## Computed outward shift of the neighbours, maximum shift of a host atom and defect formation energy of selected point defects in crystals that contain silicon

For 20 point defects in crystals that contain silicon, the table lists outward shift of the neighbours, maximum shift of a host atom and defect formation energy as calculated at the SevenNet-0 level in SevenNet.

| crystal | crystal structure | defect | mean outward shift of neighbours (Å) | max. shift of a host atom (Å) | defect formation energy (eV) |
|---|---|---|---|---|---|
| Si5Ge3 | Cm | Ge vacancy (site 1 of 3), cell of 31 atoms | -0.64 | 2.23 | 1.86 |
| Si7Ge3 | Imm2 | Ge vacancy (site 1 of 2), cell of 29 atoms | -0.28 | 0.30 | 2.42 |
| SnSiO4 | Cmmm | Si-on-Sn antisite, −1% biaxial strain in the (001) plane, cell of 24 atoms | -0.17 | 0.22 | -2.43 |
| Si2GeN4 | Pm | N vacancy (site 2 of 8), cell of 27 atoms | -0.11 | 0.24 | 2.99 |
| Co3NiSi8 | Pmmm | Co vacancy (site 2 of 2), cell of 23 atoms | -0.07 | 0.11 | 1.91 |
| Si3Ge | R3m | Si-on-Ge antisite, cell of 28 atoms | -0.05 | 0.05 | -0.01 |
| TiSiC2 | P3m1 | C vacancy (next to 3 Si and 1 Ti), −1.5% biaxial strain in the (0001) plane, cell of 31 atoms | -0.04 | 0.23 | 2.23 |
| SiGe5 | P3m1 | Si-on-Ge antisite (site 2 of 5), cell of 24 atoms | -0.04 | 0.04 | -0.01 |
| Si2GeC | R3m | Si-on-Ge antisite, cell of 28 atoms | -0.03 | 0.57 | -0.58 |
| Ni8Si3Ge | Pm | Ni vacancy (site 6 of 8), cell of 23 atoms | -0.03 | 0.11 | 0.73 |
| Co4Si3Ge | R3 | Si-on-Ge antisite, cell of 32 atoms | -0.03 | 0.05 | -0.94 |
| Si3Ge3N8 | R3 | N vacancy (next to 3 Si), cell of 27 atoms | -0.02 | 0.19 | 4.89 |
| Mg8SiGe3 | Pm-3m | Si-on-Ge antisite, cell of 24 atoms | -0.02 | 0.02 | 0.52 |
| SiGe | C2/m | Ge-on-Si antisite (site 1 of 3), cell of 36 atoms | 0.04 | 0.04 | 0.04 |
| TiSi2 | Fddd | Si-on-Ti antisite, cell of 36 atoms | 0.05 | 0.09 | 1.10 |
| SiGe2Sn | R3m | Ge-on-Si antisite, cell of 28 atoms | 0.06 | 0.07 | -0.09 |
| CoNiSi4 | R-3m | Ni-on-Si antisite (4-fold site), cell of 24 atoms | 0.13 | 0.16 | -0.25 |
| MoSiC2 | P3m1 | Si vacancy (site 1 of 2), cell of 31 atoms | 0.14 | 0.33 | 7.43 |
| SiSn | Imm2 | Sn-on-Si antisite (site 2 of 3), cell of 30 atoms | 0.19 | 0.22 | 0.37 |
| Si7Ge | R3m | Si vacancy (site 2 of 7), cell of 31 atoms | 0.21 | 0.78 | 2.56 |

For these crystals, outward shift of the neighbours and maximum shift of a host atom appear unrelated. The Si vacancy in Si7Ge has the largest outward shift of the neighbours in the table, at 0.21 Å, and the Ge vacancy in Si5Ge3 the smallest, at -0.64 Å. Each defect is neutral, and its energy assumes that atoms are exchanged with the pure elements.